Here we collect 6 crystals of space group P4/mmm together with their elastic constant C12, heat capacity at 300 K and longitudinal speed of sound. Every value was calculated with PBEsol, using VASP 6.6.1.

| crystal | C12 (GPa) | isobaric heat capacity at 300 K (J/(K·mol of atoms)) | longitudinal speed of sound (km/s) |
|---|---|---|---|
| CsRbF2 | 40.1 | 26 | 3.167 |
| Ti2CuRu | 148.9 | 24 | 5.915 |
| ZrHfB2 | 177.0 | 21 | 5.830 |
| AlPt5P | 236.5 | 24 | 4.679 |
| PtWMo2 | 250.8 | 25 | 5.517 |
| HfTaCN | 257.5 | 19 | 6.381 |

The heat capacity at 300 K and the longitudinal speed of sound tend to move in opposite directions: crystals with a higher heat capacity at 300 K usually have a lower longitudinal speed of sound. Ti2CuRu and ZrHfB2 go against this. Although Ti2CuRu has the higher heat capacity at 300 K of the two (24 J/(K·mol of atoms) and 21 J/(K·mol of atoms)), its longitudinal speed of sound of 5.915 km/s is higher than the 5.830 km/s of ZrHfB2. Of all the crystals in the table, HfTaCN has the highest longitudinal speed of sound, 6.381 km/s, and CsRbF2 the lowest, 3.167 km/s.